This table gives the minimum optical phonon frequency and Debye temperature of 15 crystals that contain fluorine. All values were calculated with PET-MAD-S 1.6 using UPET 0.3.1.

| crystal | min. optical phonon at Γ (cm⁻¹) | elastic Debye temperature (K) |
|---|---|---|
| KClF4 (I4/mcm) | 40.18 | 242.02 |
| In2SnF6 (Fm-3m) | -36.98 | 164.53 |
| BaMgI2F2 (Cm) | 34.95 | 171.38 |
| PbF2 (fluorite) | 111.15 | 232.09 |
| AlAuPt2F12 (P-1) | 37.55 | 211.65 |
| CsKClF (P4/mmm) | -111.07 | 183.93 |
| Zn3CdF8 (C2/m) | 51.38 | 362.50 |
| La2SeNF (C2/m) | 61.32 | 261.64 |
| ScF3 (ReO3 type) | 136.64 | 530.58 |
| CsTlF2 (P4/mmm) | -143.27 | 156.94 |
| TlSbF8 (Amm2) | 19.60 | 235.39 |
| CsRbF2 (P4/mmm) | 46.72 | 194.54 |
| Ba4P2ClF (C2/m) | -64.14 | 197.07 |
| Cd2PbF6 (I4/mmm) | 59.59 | 277.84 |
| NaTlF4 (R-3m) | 103.81 | 277.13 |

As a rule, though with some exceptions, I find a higher minimum optical phonon frequency for crystals whose Debye temperature is higher. The tendency does not hold for Zn3CdF8 and PbF2. The Debye temperature of Zn3CdF8 is higher (362.50 K, against 232.09 K for PbF2). Its minimum optical phonon frequency is lower (51.38 cm⁻¹, against 111.15 cm⁻¹).

A similar departure occurs for TlSbF8 relative to CsRbF2: the Debye temperature is higher for TlSbF8 (235.39 K versus 194.54 K), but the minimum optical phonon frequency is lower for TlSbF8 (19.60 cm⁻¹ versus 46.72 cm⁻¹). ScF3 has the highest Debye temperature in the table, at 530.58 K, while the lowest Debye temperature, 156.94 K, belongs to CsTlF2. Of the crystals in the table, 3 contain caesium. Their mean Debye temperature is 178.47 K, while that of the others is 263.65 K.

In this table I list negative frequencies for imaginary modes. An imaginary frequency shows that the structure is not stable in this form.